The table lists the minimum direct gaps of 11 crystals of two elements, calculated with LAK in VASP 6.6.1. The crystal structures had been relaxed with PBE before these calculations. The column for mean atomic mass followed from the composition alone and did not depend on the calculations.

```json
[
  {"crystal": "RuAs2", "structure": "Pnnm", "mean atomic mass (u)": 83.6, "minimum direct gap (eV)": 1.069},
  {"crystal": "ScN", "structure": "rock salt", "mean atomic mass (u)": 29.5, "minimum direct gap (eV)": 1.528},
  {"crystal": "Ta2O5", "structure": "Cmmm", "mean atomic mass (u)": 63.1, "minimum direct gap (eV)": 3.454},
  {"crystal": "Au2S3", "structure": "Fdd2", "mean atomic mass (u)": 98.0, "minimum direct gap (eV)": 0.442},
  {"crystal": "ZnSb", "structure": "Pbca", "mean atomic mass (u)": 93.6, "minimum direct gap (eV)": 0.787},
  {"crystal": "SiGe", "structure": "Pmma", "mean atomic mass (u)": 50.4, "minimum direct gap (eV)": 0.971},
  {"crystal": "CdO", "structure": "rock salt", "mean atomic mass (u)": 64.2, "minimum direct gap (eV)": 1.366},
  {"crystal": "Si9Sn", "structure": "I-4m2", "mean atomic mass (u)": 37.1, "minimum direct gap (eV)": 0.821},
  {"crystal": "CO2", "structure": "P4_12_12", "mean atomic mass (u)": 14.7, "minimum direct gap (eV)": 7.720},
  {"crystal": "Al2O3", "structure": "Pna2_1", "mean atomic mass (u)": 20.4, "minimum direct gap (eV)": 5.978},
  {"crystal": "SiGe", "structure": "P6_3mc", "mean atomic mass (u)": 50.4, "minimum direct gap (eV)": 0.922}
]
```

The extremes of the minimum direct gap were 7.720 eV for CO2 and 0.442 eV for Au2S3. The data showed a general tendency for the minimum direct gap to be smaller where the mean atomic mass was higher. The comparison of CdO with Si9Sn ran counter to this: a mean atomic mass of 64.2 u against 37.1 u came with a minimum direct gap of 1.366 eV against 0.821 eV, so the minimum direct gap of CdO was larger.